## The density of states near the Fermi level and work function of films with (100) faces from calculation

The table lists the density of states near the Fermi level and work function of 9 films with (100) faces, calculated with LDA in SIESTA. The crystal structures had been relaxed beforehand with PBE.

\begin{tabular}{lrrrr}
\hline
crystal & crystal structure & film & DOS within 0.2 eV of the Fermi level (states/eV per atom) & work function (eV) \\
\hline
MnCoSi(100) & Pnma & 8.6 Å & 0.811 & 4.0 \\
TiNiSi(100) & P4/nmm & 7.2 Å & 1.073 & 4.2 \\
GaSn(100) & I-4m2 & 16.6 Å & 0.438 & 4.2 \\
NiCu2(100) & C2/m & 7.6 Å & 1.037 & 4.3 \\
Ga5Mo2(100) & P4/mbm & 4.6 Å & 0.472 & 4.4 \\
Cu3Sn(100) & Pmmn & 4.3 Å & 0.449 & 4.7 \\
Rh4Ru3(100) & C2/m & 4.5 Å & 1.618 & 4.8 \\
CoIrRu2(100) & I4/mmm & 7.4 Å & 1.557 & 5.2 \\
MnPBr(100) & Pca2\_1 & 11.7 Å & 0.475 & 6.2 \\
\hline
\end{tabular}

MnPBr(100) has the largest work function in the table, at 6.2 eV, and MnCoSi(100) the smallest, at 4.0 eV. Between the density of states near the Fermi level and the work function of these crystals there is no clear connection. Ga5Mo2(100) and MnPBr(100) have nearly the same density of states near the Fermi level, 0.472 states/eV per atom and 0.475 states/eV per atom, but clearly different values of work function, 4.4 eV and 6.2 eV.